The table below lists distance to the site's neighbours and maximum gap near the Fermi level for 9 carbon-doped crystals, all calculated with PBE in the unnamed code.

```
crystal    crystal structure                     defect  mean distance to neighbours (Å)  max. gap near the Fermi level (eV)
Si3N4                   P31c  C-doped, cell of 28 atoms                            1.816                                3.32
AlN                 wurtzite  C-doped, cell of 48 atoms                            1.970                                3.26
Al5GaN6                   Cm  C-doped, cell of 36 atoms                            1.970                                2.83
Ge3N4                  Fd-3m  C-doped, cell of 28 atoms                            2.006                                1.20
Ga3As2P                I-4m2  C-doped, cell of 30 atoms                            2.040                                0.73
GaP                 wurtzite  C-doped, cell of 36 atoms                            2.044                                1.26
Sc5InN6                 P2/m  C-doped, cell of 24 atoms                            2.286                                0.32
YSc5In2N8                R3m  C-doped, cell of 48 atoms                            2.294                                0.60
Sc5In2N7                C2/m  C-doped, cell of 28 atoms                            2.296                                0.59
```

Sorting by distance to the site's neighbours mostly sorts by maximum gap near the Fermi level in reverse: crystals with a larger distance to the site's neighbours generally show a smaller maximum gap near the Fermi level. The trend breaks for C-doped GaP and C-doped Ge3N4. With 2.044 Å against 2.006 Å, the distance to the site's neighbours of C-doped GaP is larger, while its maximum gap near the Fermi level of 1.26 eV is larger than the 1.20 eV of C-doped Ge3N4. For distance to the site's neighbours, the range runs from 1.816 Å for C-doped Si3N4 up to 2.296 Å for C-doped Sc5In2N7.